### Results for crystals of two elements: minimum optical phonon frequency and longitudinal speed of sound

Each row below is one of 8 crystals of two elements, with its minimum optical phonon frequency and longitudinal speed of sound as calculated by UPET using PET-OMat-S.

| crystal | structure | min. optical phonon at Γ (cm⁻¹) | longitudinal speed of sound (km/s) |
|---|---|---|---|
| CoMo3 | Pm-3n | 125 | 6.10 |
| Ni4N | Pm-3m | 116 | 5.98 |
| MnFe3 | Cmmm | 104 | 5.73 |
| SrNi5 | P6/mmm | 97 | 5.06 |
| Co6W | I4/mmm | 88 | 5.52 |
| Ta8Cr | I4/mmm | 70 | 3.94 |
| ZrHf | R-3m | 62 | 3.67 |
| Sn3N4 | P6_3/m | -149 | 5.10 |

If you sort by minimum optical phonon frequency, CoMo3 comes out on top with 125 cm⁻¹, while Sn3N4 sits at the bottom with -149 cm⁻¹. There is a general trend in the table for the longitudinal speed of sound to be higher where the minimum optical phonon frequency is higher. One exception is Ta8Cr. Its minimum optical phonon frequency is higher than that of Sn3N4 (70 cm⁻¹ against -149 cm⁻¹), yet its longitudinal speed of sound is lower (3.94 km/s against 5.10 km/s).

Some entries in the phonon table may be negative. These are imaginary frequencies, and their presence means that the structure is not stable in this form.